Below are the maximum shift of a host atom, outward shift of the neighbours and density of states near the Fermi level of 7 point defects in crystals that contain tin, each obtained from a PBEsol calculation in VASP 6.6.1.

```
crystal   crystal structure                                             defect  max. shift of a host atom (Å)  mean outward shift of neighbours (Å)  DOS within 0.4 eV of the Fermi level (states/eV per atom)
Sn4Te3S5                 Cm          S vacancy (site 2 of 4), cell of 23 atoms                           0.52                                 0.065                                                        0.3
Ti5Sn3             P6_3/mcm        Ti vacancy (15-fold site), cell of 31 atoms                           0.30                                 0.004                                                        0.9
AuSn2              fluorite                       Au vacancy, cell of 23 atoms                           0.15                                −0.152                                                        0.5
SiGe2Sn                 R3m  Sn-on-Si antisite (site 2 of 2), cell of 32 atoms                           0.15                                 0.146                                                        0.1
Mg2Sn          antifluorite                Sn-on-Mg antisite, cell of 24 atoms                           0.06                                 0.061                                                        0.2
MgCu4Sn               F-43m                       Cu vacancy, cell of 23 atoms                           0.05                                −0.041                                                        0.3
TiFe2Sn             Heusler                Sn-on-Ti antisite, cell of 32 atoms                           0.04                                 0.014                                                        0.5
```

Of all entries, the Ti vacancy in Ti5Sn3 shows the highest density of states near the Fermi level (0.9 states/eV per atom) and the Sn-on-Si antisite in SiGe2Sn the lowest density of states near the Fermi level (0.1 states/eV per atom). In most cases, the density of states near the Fermi level is lower where the outward shift of the neighbours is larger. The Sn-on-Ti antisite in TiFe2Sn has a larger outward shift of the neighbours than the Cu vacancy in MgCu4Sn (0.014 Å against −0.041 Å). Its density of states near the Fermi level is nevertheless higher: 0.5 states/eV per atom against 0.3 states/eV per atom.